For 13 crystals of space group R-3m, the mean nearest-neighbour distance, density and minimum direct gap were computed with VASP 6.6.1 using r2SCAN. The values are collected in the table below. As for the mean atomic mass, it follows from the formula alone and is not a product of the calculations.

```
crystal,mean nearest-neighbour distance (Å),density (g/cm³),minimum direct gap (eV),mean atomic mass (u)
Cs2ClF,3.1620,3.9,5.632,80.1
NaScO2,2.2073,3.6,5.218,25.0
Ba2CaB2O6,1.7289,4.7,4.994,39.3
Mg2NCl,2.2917,2.9,3.137,24.5
PbSb2O6,2.0359,7.8,2.963,60.7
ScAgF4,2.1530,4.8,2.945,38.1
AlAgS2,2.3688,4.2,2.593,49.7
BaC2,1.8678,4.5,2.555,53.8
Sc2GaIn2N5,2.2479,6.6,2.178,45.9
Li4CdP2,2.4843,2.5,1.741,28.9
Rb3Ag3As2,2.9516,5.0,1.649,91.2
MgPb3S4,2.8636,6.6,1.039,96.8
SnPbTe2,3.2111,7.2,0.607,145.3
```

At the upper end of the density values stands PbSb2O6 with 7.8 g/cm³. The lower end is held by Li4CdP2, with 2.5 g/cm³. The table shows a general tendency for the mean atomic mass to rise with the density, even if individual crystals depart from it. Counter to this trend, the density of ScAgF4 (4.8 g/cm³) is higher than that of Cs2ClF (3.9 g/cm³), and yet the mean atomic mass of ScAgF4 (38.1 u) is lower than that of Cs2ClF (80.1 u). Cs2ClF is the less dense of the two, even though its atoms are heavier than those of ScAgF4. The cause lies in the space they occupy: the volume per atom is 34.1 Å³ for Cs2ClF, against 13.1 Å³ for ScAgF4. Since density is mean atomic mass over volume per atom, the extra room more than offsets the extra mass. Another departure concerns PbSb2O6, whose density of 7.8 g/cm³ is higher than the 6.6 g/cm³ of MgPb3S4. Even so, the mean atomic mass of PbSb2O6 (60.7 u) is lower than that of MgPb3S4 (96.8 u). Heavier atoms would by themselves make MgPb3S4 denser than PbSb2O6. The volume per atom, however, is 24.3 Å³ for MgPb3S4 and only 12.9 Å³ for PbSb2O6, and because density is mass over volume per atom, the larger volume gives MgPb3S4 the lower density. A mean density of 7.2 g/cm³ holds for the 3 crystals that contain lead, and one of 4.3 g/cm³ for all other entries.